Below are 14 scandium-doped crystals with their change in volume per atom and distance to the site's neighbours. Every value comes from a PET-OMAD-S calculation in UPET.

```
crystal    crystal structure                                                                defect  change in volume (%)  mean distance to neighbours (Å)
Al2GaN3                   Cm                                            Sc-doped, cell of 36 atoms                  1.74                             2.05
Al5GaP3N3                 Cm                                            Sc-doped, cell of 36 atoms                  1.36                             2.13
HfB2                  P6/mmm                                            Sc-doped, cell of 24 atoms                 −0.04                             2.49
TaCo3             Cu3Au type                                            Sc-doped, cell of 32 atoms                  0.30                             2.56
PbS                rock salt                                            Sc-doped, cell of 54 atoms                 −1.11                             2.64
CaHfAs2                 R-3m  Sc-doped, −0.5% biaxial strain in the (0001) plane, cell of 28 atoms                  0.19                             2.72
YB4                   P4/mbm                                            Sc-doped, cell of 40 atoms                 −0.83                             2.78
TiAl6Mo               P4/mmm   Sc-doped, −1.2% biaxial strain in the (001) plane, cell of 32 atoms                  0.69                             2.80
Ti2Al9W               P4/mmm                                            Sc-doped, cell of 24 atoms                  1.47                             2.84
TiTaAl6               P4/mmm     Sc-doped, +1% biaxial strain in the (001) plane, cell of 32 atoms                  0.61                             2.88
ZrAg                    R-3m                                            Sc-doped, cell of 32 atoms                  0.09                             3.01
NbW2             cubic Laves                                            Sc-doped, cell of 24 atoms                  0.54                             3.13
Hf                       hcp                                            Sc-doped, cell of 36 atoms                  0.07                             3.14
Zr6In2Co               P-62m                                            Sc-doped, cell of 27 atoms                  0.11                             3.19
```

No clear connection between the change in volume per atom and the distance to the site's neighbours appears among these crystals. Of all entries, Sc-doped Al2GaN3 shows the largest change in volume per atom and Sc-doped PbS the smallest change in volume per atom.